# Calculated maximum zone-centre phonon frequency without LO shift, formation energy, elastic constant C12 and mean nearest-neighbour distance of crystals of space group P-3m1

Calculated with MACE-MPA-0 in MACE, the maximum zone-centre phonon frequency without LO shift, formation energy, elastic constant C12 and mean nearest-neighbour distance of 9 crystals of space group P-3m1 are collected in the table below.

| crystal | max. phonon at Γ, no LO shift (cm⁻¹) | formation energy (eV/atom) | C12 (GPa) | mean nearest-neighbour distance (Å) |
|---|---|---|---|---|
| ZrTi2Pb3O9 | 799 | −2.476 | 89.0 | 2.1128 |
| HfCdCu2O4 | 694 | −1.566 | 76.4 | 1.8984 |
| Li6NCl3 | 656 | −1.307 | 21.1 | 2.2709 |
| GaInBi2O6 | 499 | −1.241 | 202.8 | 2.2443 |
| Ta3Nb3C2N4 | 557 | −0.806 | 298.5 | 2.2141 |
| TiAl2Ru3 | 314 | −0.751 | 119.1 | 2.5970 |
| RbAg3O2 | 501 | −0.463 | 17.6 | 2.3430 |
| Rb4AuRhC4 | 1735 | 0.008 | 19.9 | 2.1727 |
| VMoTe2 | 162 | 0.062 | 68.1 | 2.7390 |

- Of all entries, Rb4AuRhC4 has the highest maximum zone-centre phonon frequency without LO shift at 1735 cm⁻¹, while VMoTe2 has the lowest at 162 cm⁻¹.
- As a general tendency, a higher maximum zone-centre phonon frequency without LO shift goes with a smaller mean nearest-neighbour distance in this table.
- Against the tendency, Rb4AuRhC4 shows a higher maximum zone-centre phonon frequency without LO shift than HfCdCu2O4 (1735 cm⁻¹ vs. 694 cm⁻¹), while its mean nearest-neighbour distance is larger (2.1727 Å vs. 1.8984 Å).